Using SIESTA 5.4.2 with AM05, we calculated the band gap, lattice parameter a and formation energy for 8 crystals of space group P3m1 that contain sulfur. The table shows what came out. We list the mean atomic mass for reference. It is worked out from the formula, not from the calculations.

```
crystal       band gap (eV)   a (Å)  mean atomic mass (u)  formation energy (eV/atom)
Hg2TeS                  0.0  4.4398                   140                     −0.1719
Cd4Se3S                 0.8  4.2878                    90                     −0.5747
Cd6Se5S                 0.8  4.2820                    92                     −0.5457
Mg6Se5S                 2.8  4.2353                    48                     −1.2448
Mg4Se3S                 2.8  4.2208                    46                     −1.2476
ZnCd2HgSe2S2            0.2  4.1799                    89                     −0.4988
Zn5Hg3S8                0.7  3.9391                    74                     −0.5323
CdCuS2                  0.0  3.8374                    60                     −0.2492
```

On the whole, the formation energy goes down as the band gap goes up: where the band gap is larger, the formation energy tends to be lower. Among the crystals that contain selenium, 5 in all, the mean band gap is 1.5 eV, while the remaining crystals average 0.2 eV.